Results for elemental crystals: density and volume per atom

The table lists density and volume per atom for 12 elemental crystals, calculated with PBE+D3(BJ) in the unnamed code.

```
crystal        density (g/cm³)  volume per atom (Å³)
Cu (Cmcm)                 8.88                  11.9
V (bcc)                   6.58                  12.8
Ir (hcp)                 22.47                  14.2
Ti (fcc)                  4.83                  16.5
Ge (Fmmm)                 6.33                  19.1
Zr (bcc)                  6.95                  21.8
Sn (I4_1/amd)             7.24                  27.2
Y (hcp)                   4.69                  31.5
I (I4/mmm)                5.58                  37.7
Te (P-3m1)                5.26                  40.3
K (R-3m)                  0.83                  78.0
Rb (hcp)                  1.65                  86.0
```

The density ranges from 0.83 g/cm³ for K to 22.47 g/cm³ for Ir. Crystals with a higher density mostly have a smaller volume per atom. Not every pair follows this. For Sn the density is 7.24 g/cm³, for Ti it is 4.83 g/cm³, yet the volume per atom of Sn, at 27.2 Å³, is larger than the 16.5 Å³ of Ti. The higher density of Sn comes entirely from heavier atoms (119 u on average, against 48 u for Ti). Its volume per atom is larger, which works the other way but not by enough.